# Table of band gaps for crystals of space group P-6m2

This table gives the band gaps of 7 crystals of space group P-6m2, as obtained from PBE+SOC calculations carried out in GPAW 26.7.0. The crystal structures used here had been relaxed beforehand with rev-vdW-DF2. The mean atomic mass is given for reference. It depends only on the formula and was not computed.

| crystal | band gap (eV) | mean atomic mass (u) |
|---|---|---|
| Ga2PCl | 0.964 | 51.47 |
| WMo3Te8 | 0.510 | 124.37 |
| WMoTe4 | 0.478 | 131.70 |
| GaInSe2 | 0.442 | 85.62 |
| Ga2SbCl | 0.000 | 74.16 |
| NbMo3Te8 | 0.000 | 116.80 |
| TaMo3Te8 | 0.000 | 124.13 |

Knowing the band gap of a crystal in this set tells one little about its mean atomic mass.